For 10 crystals of space group F-43m, the density and volume per atom below were calculated with PBE in VASP. The mean atomic mass follows directly from the formula and is not a calculated value.

```
crystal	mean atomic mass (u)	density (g/cm³)	volume per atom (Å³)
Si5P	28.57	3.09	15.36
KZnWO4	50.33	3.52	23.78
TiB2	23.16	4.11	9.35
Ti5C	41.89	4.39	15.86
ZrBeF4	29.37	4.48	10.88
Hg2H	134.06	6.90	32.26
WTe4	138.85	6.97	33.06
W2B5	60.25	8.62	11.60
TaPbO4	75.36	10.74	11.65
Ta5Cu	161.38	14.33	18.70
```

As a tendency, the volume per atom is larger where the mean atomic mass is higher. W2B5 breaks this tendency: its mean atomic mass is higher than that of Si5P (60.25 u against 28.57 u), yet its volume per atom is smaller (11.60 Å³ against 15.36 Å³). The tendency fails for TaPbO4 and KZnWO4 too. With 75.36 u against 50.33 u, the mean atomic mass of TaPbO4 is higher, yet its volume per atom, 11.65 Å³, is smaller than the 23.78 Å³ found for KZnWO4. WTe4 has the largest volume per atom in the table, 33.06 Å³. TiB2 has the smallest volume per atom, 9.35 Å³.